### Band gaps in crystals of space group P6_3/mmc

Here we collect the band gaps of 11 crystals of space group P6_3/mmc. The values come from calculations with HSE06, run in PySCF 2.15.1. All structures were first relaxed with PBEsol. The calculations here used those structures. Unlike the other columns, the mean atomic mass is not computed. It is fixed by the formula.

```
crystal,mean atomic mass (u),band gap (eV)
BaAuBi,181.09,0.0
CsHgSb,151.75,0.0
BaAgBi,151.39,0.0
KZnSb,75.41,1.3
Ge,72.63,0.3
KZnAs,59.80,1.2
YAgO2,57.19,3.7
ScAgO2,46.21,3.4
YCuO2,46.11,3.5
KZnP,45.15,1.7
K2S,36.75,3.3
```

Along KZnP 1.7 eV, KZnAs 1.2 eV, KZnSb 1.3 eV, only one element is replaced, each time by the next one down its group. The band gap changes direction along the way. There is an inverse trend between the band gap and the mean atomic mass. Crystals with a larger band gap mostly show a lower mean atomic mass.

An exception is YAgO2. Its band gap of 3.7 eV is larger than the 1.7 eV of KZnP. Its mean atomic mass of 57.19 u is higher than the 45.15 u of KZnP. A mean band gap of 3.5 eV holds for the 3 crystals that contain oxygen. The other crystals have a mean band gap of 1.0 eV.